This section looks at 8 point defects in crystals that contain sulfur. For each of them, the maximum gap near the Fermi level and substitution energy were calculated with PBE+D3(BJ), using VASP 6.6.1.

| crystal | crystal structure | defect | max. gap near the Fermi level (eV) | substitution energy (eV) |
|---|---|---|---|---|
| W3MoSe7S | P3m1 | Ta-doped, cell of 36 atoms | 0.5 | −0.6 |
| WS2 | P6_3/mmc | Cl-doped, cell of 24 atoms | 0.6 | 1.6 |
| Ga2CS | R3m | Se-doped, cell of 28 atoms | 0.9 | 0.6 |
| SnS2 | CdI2 type | Br-doped, +1.6% biaxial strain in the (0001) plane, cell of 27 atoms | 1.1 | 0.0 |
| Sn4Se3S5 | Cm | I-doped, cell of 24 atoms | 0.7 | −0.1 |
| Al8Se7S | Cm | Pb-doped, cell of 32 atoms | 0.5 | 1.9 |
| ZrSnSe2S2 | P3m1 | Ga-doped, cell of 24 atoms | 0.2 | 0.5 |
| Ga4Se3S | P3m1 | Hg-doped, cell of 48 atoms | 0.5 | 1.4 |

The maximum gap near the Fermi level ranges from 0.2 eV for Ga-doped ZrSnSe2S2 up to 1.1 eV for Br-doped SnS2. Knowing the substitution energy of a crystal here does not say much about its maximum gap near the Fermi level. A mean maximum gap near the Fermi level of 0.5 eV is found for the 5 crystals that contain selenium, while the other crystals have a mean of 0.9 eV. All defects considered here are neutral. Their energies refer to atoms exchanged with the pure elements.